We calculated the elastic constant C44, isotopically pure lattice thermal conductivity at 300 K and elastic constant C13 of 9 crystals of four elements with PET-OMat-S, using UPET 0.3.1. The values are collected below.

```
crystal,structure,C44 (GPa),"lattice thermal conductivity at 300 K, single isotopes (W/(m K))",C13 (GPa)
Hg2GeSnAs4,I-4,29,1.02,42.6
GaCuHg2Se4,I-4,28,1.20,42.2
Ba2TiSnO6,P4mm,91,5.30,75.8
Al2InSb2As,I-4m2,34,10.74,37.6
Zn2GeSnAs4,I-4,43,11.58,40.0
Ga7Sb2As2P3,R3m,32,11.59,28.5
AlGaIn2O6,P-6m2,97,16.14,121.1
ScAlGa2N4,P-42m,100,56.68,125.1
Al2GaBN4,I-4,192,59.46,153.5
```

Sorting by isotopically pure lattice thermal conductivity at 300 K roughly sorts by elastic constant C44 too: a higher isotopically pure lattice thermal conductivity at 300 K mostly goes with a higher elastic constant C44. Ga7Sb2As2P3 and Ba2TiSnO6 break the pattern. Ga7Sb2As2P3 has the higher isotopically pure lattice thermal conductivity at 300 K, 11.59 W/(m K) to 5.30 W/(m K), but its elastic constant C44 is lower, 32 GPa to 91 GPa. The mean isotopically pure lattice thermal conductivity at 300 K is 35.76 W/(m K) for the 4 crystals that contain aluminium and 6.14 W/(m K) for all others.